The table lists the effective hole mass, band gap and effective electron mass of 8 crystals that contain arsenic, calculated with TPSS in VASP. Structures relaxed previously with r2SCAN were used for these calculations. The mean atomic mass follows directly from the formula of each crystal and is not a calculated result.

| crystal | structure | hole mass (mₑ) | band gap (eV) | mean atomic mass (u) | electron mass (mₑ) |
|---|---|---|---|---|---|
| Al2AsP | Ima2 | 0.323 | 1.341 | 40 | 0.297 |
| CsHgAs3O6 | R3 | 0.948 | 1.690 | 59 | 1.024 |
| Al3Ga2InAs5P | Cm | 0.191 | 1.202 | 62 | 0.090 |
| Al5InSb2As4 | Pm | 0.200 | 0.757 | 66 | 0.137 |
| Al5Ga3Sb3As5 | Cm | 0.149 | 0.416 | 68 | 0.061 |
| Ga5As4P | R3m | 0.120 | 0.812 | 68 | 0.053 |
| AlGa4InAs5P | Cm | 0.121 | 0.700 | 69 | 0.051 |
| Al5Ga3Sb7As | P1 | 0.116 | 0.435 | 79 | 0.053 |

- The effective electron mass is largest for CsHgAs3O6, with 1.024 mₑ, and smallest for AlGa4InAs5P, with 0.051 mₑ.
- The effective hole mass and the effective electron mass tend to rise together, with a larger effective hole mass usually accompanied by a larger effective electron mass.
- An exception is seen for AlGa4InAs5P and Al5Ga3Sb7As: AlGa4InAs5P has the larger effective hole mass of the two (0.121 mₑ against 0.116 mₑ), yet its effective electron mass is smaller (0.051 mₑ against 0.053 mₑ).
- A mean effective electron mass of 0.062 mₑ is obtained for the 5 crystals that contain gallium, compared with 0.486 mₑ for the rest.